Here we compare 8 crystals that contain strontium by their maximum atomic spin moments. The values are not measured but calculated, with PBEsol in VASP 6.6.1. Unlike the other columns, the mean atomic mass was not calculated but taken from the formula.

| crystal | structure | mean atomic mass (u) | max. spin moment of an atom (μB) |
|---|---|---|---|
| Sr2ZrMnO6 | P4/mmm | 41.74 | 2.686 |
| BaSrMn2O6 | Fm-3m | 43.08 | 2.643 |
| Sr2FeNiO6 | Fm-3m | 38.58 | 2.586 |
| Sr2TiRuO6 | I4/m | 42.02 | 1.328 |
| Sr3MnN3 | P6_3/m | 51.40 | 0.980 |
| Ba3Sr3Co2N6 | P-6 | 62.63 | 0.736 |
| Sr2VSbO6 | Amm2 | 44.39 | 0.674 |
| Sr2VReO6 | Fm-3m | 50.84 | 0.001 |

- Looking down the column for maximum atomic spin moment, we find the largest value for Sr2ZrMnO6 (2.686 μB) and the smallest for Sr2VReO6 (0.001 μB).
- Crystals with a higher mean atomic mass mostly have a smaller maximum atomic spin moment.
- Not every pair fits, however. For Sr3MnN3 and Sr2VSbO6 the mean atomic mass is 51.40 u and 44.39 u, and the maximum atomic spin moment is 0.980 μB and 0.674 μB, so the higher mean atomic mass here goes with the larger maximum atomic spin moment.
- Averaged over the 3 crystals that contain manganese, the maximum atomic spin moment is 2.103 μB. Over the remaining crystals it is 1.065 μB.
- With a mean atomic mass of 41.74 u, Sr2ZrMnO6 is very close to Sr2TiRuO6, at 42.02 u. The maximum atomic spin moment is another matter: 2.686 μB for Sr2ZrMnO6, 1.328 μB for Sr2TiRuO6.